The mean nearest-neighbour distance, density, band gap and formation energy were calculated for 14 crystals of space group P-31m. The method is PBEsol. The program is Quantum ESPRESSO 7.5.

```
crystal	mean nearest-neighbour distance (Å)	density (g/cm³)	band gap (eV)	formation energy (eV/atom)
AuPdSn2	2.7685	10.745	0.000	-0.380
Zr10Ge7	2.7228	7.306	0.000	-0.898
CuAuSn2	2.6827	10.107	0.000	-0.137
Zr10Al7	2.8027	5.378	0.000	-0.361
La10Sn6ICl	3.2210	6.854	0.000	-1.012
Zr10Sn7	2.8793	7.750	0.000	-0.661
CrAs2O6	1.9211	5.509	0.000	-1.268
AlGaCu2O4	1.8733	5.746	1.458	-1.745
CdSn2Cl6	2.6779	3.785	1.464	-1.026
CdSb2O6	2.0434	6.453	1.515	-1.395
ScGaCu2O4	1.8824	5.416	1.587	-1.875
Nb2PbO6	2.0476	6.323	2.040	-2.443
MnP2O6	1.7619	4.290	2.079	-1.981
Li2ZrF6	2.0176	3.663	6.830	-3.480
```

The mean nearest-neighbour distance ranges from 1.7619 Å for MnP2O6 to 3.2210 Å for La10Sn6ICl. Crystals with a higher formation energy mostly have a larger mean nearest-neighbour distance. The tendency does not hold for CuAuSn2 and La10Sn6ICl. The formation energy of CuAuSn2 is higher (-0.137 eV/atom, against -1.012 eV/atom for La10Sn6ICl). Its mean nearest-neighbour distance is smaller (2.6827 Å, against 3.2210 Å).